Below are the substitution energy and distance to the site's neighbours of 10 ruthenium-doped crystals. The values come from MACE-MPA-0 calculations done in MACE, not from measurement.

| crystal | crystal structure | defect | substitution energy (eV) | mean distance to neighbours (Å) |
|---|---|---|---|---|
| Nb | bcc | Ru-doped, cell of 32 atoms | -1.129 | 2.8070 |
| Os | hcp | Ru-doped, cell of 36 atoms | -0.025 | 2.7218 |
| Zr3Co2Ni2Si5 | Pmm2 | Ru-doped, cell of 24 atoms | 0.091 | 2.5686 |
| FeNi | Cmmm | Ru-doped, cell of 36 atoms | 0.368 | 2.5533 |
| CuRh2Si | Heusler | Ru-doped, cell of 32 atoms | 0.612 | 2.5374 |
| Co | fcc | Ru-doped, cell of 27 atoms | 0.713 | 2.5290 |
| InP | zinc blende | Ru-doped, cell of 32 atoms | 1.074 | 2.3274 |
| WSi2 | I4/mmm | Ru-doped, cell of 27 atoms | 1.232 | 2.6198 |
| Al6Sb3AsP2 | Pmm2 | Ru-doped, cell of 48 atoms | 1.402 | 2.5503 |
| NaLiNb2O6 | R3 | Ru-doped, cell of 40 atoms | 6.674 | 1.9114 |

Of all entries, Ru-doped NaLiNb2O6 has the highest substitution energy (6.674 eV), while Ru-doped Nb has the lowest (-1.129 eV). As a rule, the distance to the site's neighbours tends to be smaller where the substitution energy is higher. Compare Ru-doped WSi2 and Ru-doped CuRh2Si: Ru-doped WSi2 has a higher substitution energy, 1.232 eV against 0.612 eV, and still its distance to the site's neighbours of 2.6198 Å is larger than the 2.5374 Å of Ru-doped CuRh2Si. All defects here are neutral. Their energies refer to atoms exchanged with the pure elements.